### The outward shift of the neighbours and maximum shift of a host atom of point defects in crystals that contain zirconium from calculation

Gathered in the table are 13 point defects in crystals that contain zirconium, together with their outward shift of the neighbours and maximum shift of a host atom as calculated with UPET 0.3.1 using PET-OMat-S.

| crystal | crystal structure | defect | mean outward shift of neighbours (Å) | max. shift of a host atom (Å) |
|---|---|---|---|---|
| ZrNbC2 | R-3m | Nb vacancy, cell of 27 atoms | 0.089 | 0.1 |
| Zr3NbC4 | R-3m | Zr vacancy (site 1 of 2), cell of 31 atoms | 0.078 | 0.1 |
| ZrHf3C2N2 | Pm | Zr vacancy, cell of 31 atoms | 0.076 | 0.1 |
| Zr2Hf3N5 | R-3m | N vacancy (site 1 of 3), cell of 29 atoms | 0.053 | 0.1 |
| ZrHf3N4 | P4/mmm | N vacancy (next to 2 Hf and 4 Zr), cell of 31 atoms | 0.038 | 0.1 |
| YZrHf2 | Pmm2 | Hf vacancy (next to 6 Hf, 2 Y and 4 Zr), cell of 31 atoms | 0.034 | 0.1 |
| ZrNbCN | R3m | Zr-on-Nb antisite, cell of 28 atoms | 0.016 | 0.0 |
| ZrSeO | P4/nmm | Se vacancy, cell of 23 atoms | -0.041 | 0.1 |
| ZrTi3Si8 | Amm2 | Ti vacancy (site 1 of 2), cell of 35 atoms | -0.080 | 0.1 |
| ZrMoTe8 | P422 | Mo vacancy, cell of 39 atoms | -0.103 | 0.3 |
| Zr2Ta3 | R-3m | Ta vacancy (14-fold site), cell of 34 atoms | -0.145 | 1.4 |
| Zr3Sn | Fm-3m | Sn vacancy, cell of 31 atoms | -0.188 | 0.2 |
| Zr2PtIr3Si4 | P-4m2 | Ir vacancy (5-fold site), cell of 39 atoms | -0.200 | 0.2 |

Of the crystals in the table, the Nb vacancy in ZrNbC2 has the largest outward shift of the neighbours, at 0.089 Å, while the Ir vacancy in Zr2PtIr3Si4 has the smallest, at -0.200 Å. The data suggest that the maximum shift of a host atom is generally smaller in crystals whose outward shift of the neighbours is larger. One departure from the trend concerns the Nb vacancy in ZrNbC2 and the Zr-on-Nb antisite in ZrNbCN. Although the outward shift of the neighbours of the Nb vacancy in ZrNbC2 is larger, at 0.089 Å compared with 0.016 Å, its maximum shift of a host atom is larger, 0.1 Å against 0.0 Å. For the 4 crystals that contain carbon, the mean outward shift of the neighbours comes to 0.065 Å, and for the remaining crystals to -0.070 Å.